Listing of maximum shift of a host atom, maximum gap near the Fermi level and outward shift of the neighbours for point defects in crystals that contain phosphorus

We calculate maximum shift of a host atom, maximum gap near the Fermi level and outward shift of the neighbours for 11 point defects in crystals that contain phosphorus with PBEsol, using the unnamed plane-wave code, and list them below.

| crystal | crystal structure | defect | max. shift of a host atom (Å) | max. gap near the Fermi level (eV) | mean outward shift of neighbours (Å) |
|---|---|---|---|---|---|
| GaP | R-3m | Ga vacancy, cell of 27 atoms | 0.5 | 0.2 | -0.028 |
| GaIn2As2P | Cm | As vacancy (next to 1 Ga and 3 In), cell of 35 atoms | 0.5 | 0.3 | -0.216 |
| Al6Sb3As2P | Pm | As-on-Al antisite (site 4 of 6), cell of 48 atoms | 0.2 | 0.3 | 0.108 |
| In6As5P | Cm | As vacancy (site 2 of 5), cell of 35 atoms | 0.7 | 0.3 | -0.325 |
| Al2In3As2P3 | R3m | In vacancy (site 1 of 3), cell of 29 atoms | 0.6 | 0.5 | -0.382 |
| AlGaIn2As2P2 | Cm | Al vacancy (next to 4 P), cell of 31 atoms | 0.3 | 0.6 | -0.112 |
| GaIn2P3 | P3m1 | Ga-on-In antisite (site 1 of 4), cell of 36 atoms | 0.2 | 0.6 | -0.138 |
| CaFeP2O7 | P-1 | Ca-on-Fe antisite, cell of 44 atoms | 0.3 | 0.7 | 0.161 |
| AlInP2 | P3m1 | In vacancy, cell of 35 atoms | 0.4 | 1.2 | -0.345 |
| AlGaInP3 | C2 | Ga-on-Al antisite (site 1 of 2), cell of 36 atoms | 0.0 | 1.4 | -0.003 |
| Al4Ga3P7 | R3m | Ga-on-Al antisite (site 2 of 4), cell of 42 atoms | 0.0 | 1.4 | -0.005 |

The largest outward shift of the neighbours belongs to the Ca-on-Fe antisite in CaFeP2O7 (0.161 Å), the smallest to the In vacancy in Al2In3As2P3 (-0.382 Å). Across the table, outward shifts of the neighbours and maximum shifts of a host atom mostly move in opposite directions.

Not every pair follows the rule. The outward shift of the neighbours of the Ca-on-Fe antisite in CaFeP2O7 is larger than that of the Ga-on-Al antisite in Al4Ga3P7, 0.161 Å against -0.005 Å, yet its maximum shift of a host atom, 0.3 Å, is larger than that of the Ga-on-Al antisite in Al4Ga3P7, 0.0 Å. A further exception involves the Ga vacancy in GaP and the Ga-on-In antisite in GaIn2P3. Of the two, the Ga vacancy in GaP has the larger outward shift of the neighbours (-0.028 Å versus -0.138 Å) and yet the larger maximum shift of a host atom (0.5 Å versus 0.2 Å).